Here we collect calculated mean nearest-neighbour distance and band gap for 8 crystals of two elements. The calculations used rev-vdW-DF2 and were run in Quantum ESPRESSO. Keep in mind that the mean atomic mass is taken from the formula and is not an outcome of the calculations.

| crystal | mean nearest-neighbour distance (Å) | mean atomic mass (u) | band gap (eV) |
|---|---|---|---|
| LiC12 (P6/mmm) | 1.5022 | 12 | 0.0 |
| AgC12 (P6/mmm) | 1.5764 | 19 | 0.0 |
| GeP (P-3m1) | 2.3821 | 52 | 0.0 |
| GeS (zinc blende) | 2.6223 | 52 | 0.0 |
| Al2Au (antifluorite) | 2.6194 | 84 | 0.0 |
| PdSe2 (Pbca) | 2.5026 | 88 | 0.0 |
| PbBr2 (Cmce) | 3.0463 | 122 | 2.4 |
| YPt3 (Cu3Au type) | 2.8939 | 169 | 0.0 |

Of all the crystals listed, PbBr2 has the largest mean nearest-neighbour distance, at 3.0463 Å. The smallest value belongs to LiC12, at 1.5022 Å. Crystals with a higher mean atomic mass mostly have a larger mean nearest-neighbour distance as well, though this is a tendency and not a strict rule. Compare PdSe2 with GeS. Although PdSe2 has the higher mean atomic mass (88 u versus 52 u), its mean nearest-neighbour distance of 2.5026 Å is smaller than the 2.6223 Å of GeS.